The table lists the minimum direct gap and lattice parameter a of 9 crystals of space group Fm-3m that contain oxygen, calculated with AM05 in VASP. The mean atomic mass in the table is not a result of the calculations. It follows directly from the chemical formula.

```
crystal    minimum direct gap (eV)  mean atomic mass (u)  a (Å)
HfTiGe2O6                    1.749                 46.76   7.90
ZnWPb2O6                     2.706                 75.96   7.97
ScTaGe2O6                    1.671                 46.72   7.98
HfTiSn2O6                    1.762                 55.98   7.99
HfTiPb2O6                    2.515                 73.68   8.02
ScTaPb2O6                    2.568                 73.63   8.10
Ba2HfTiO6                    2.410                 59.70   8.12
ZrSnPb2O6                    2.520                 72.03   8.21
Ba2ZrHfO6                    3.292                 64.04   8.35
```

There is a tendency for the minimum direct gap to be larger where the mean atomic mass is higher. HfTiPb2O6 and Ba2ZrHfO6 run against this tendency. HfTiPb2O6 has the higher mean atomic mass of the two (73.68 u against 64.04 u), yet its minimum direct gap is smaller (2.515 eV against 3.292 eV). Ba2ZrHfO6 shows the largest minimum direct gap, 3.292 eV. At the other end, ScTaGe2O6 has the smallest minimum direct gap, 1.671 eV. The series HfTiGe2O6 1.749 eV, HfTiSn2O6 1.762 eV, HfTiPb2O6 2.515 eV replaces one element by the next one down its group. The minimum direct gap rises with each replacement.